For 11 crystals that contain indium, we calculated the degree of spin polarisation near the Fermi level, density of states near the Fermi level and maximum atomic spin moment with PBEsol in GPAW 26.7.0, and the results are gathered in the table below. We take the crystal structures as relaxed earlier with PBE. We should keep in mind that the mean atomic mass comes from the formula alone, not from the calculations.

| crystal | degree of spin polarisation (%) | mean atomic mass (u) | DOS within 0.2 eV of the Fermi level (states/eV per atom) | max. spin moment of an atom (μB) |
|---|---|---|---|---|
| V6AlIn (Pm-3) | 13.3 | 55.9 | 1.73 | 0.267 |
| Mn6AlIn (Pm-3) | 29.9 | 58.9 | 1.44 | 0.577 |
| In2Co3 (R-3m) | 61.4 | 81.3 | 1.17 | 1.320 |
| InCoAu2Sn (P3m1) | 62.9 | 137.3 | 1.07 | 1.571 |
| In2Fe3 (R-3m) | 51.0 | 79.4 | 0.97 | 2.173 |
| TiInAs2 (P3m1) | 34.0 | 78.1 | 0.76 | 0.466 |
| MnInNi2 (Heusler) | 34.2 | 71.8 | 0.69 | 3.452 |
| InCoO3 (P6_3/mmc) | 81.3 | 44.4 | 0.61 | 1.421 |
| MnInPt (P6_3/mmc) | 35.2 | 121.6 | 0.57 | 3.679 |
| InFeO3 (P6_3/mmc) | 32.1 | 43.7 | 0.53 | 3.679 |
| MnInO3 (P6_3/mmc) | 22.0 | 43.6 | 0.18 | 3.509 |

There is a general tendency for the maximum atomic spin moment to be smaller in crystals whose density of states near the Fermi level is higher. An exception appears with In2Co3 and TiInAs2. The maximum atomic spin moment of In2Co3 is larger (1.320 μB, against 0.466 μB for TiInAs2), even though In2Co3 has the higher density of states near the Fermi level (1.17 states/eV per atom, against 0.76 states/eV per atom). Averaged over the 4 crystals that contain manganese, the maximum atomic spin moment is 2.804 μB, compared with 1.557 μB for the remaining crystals.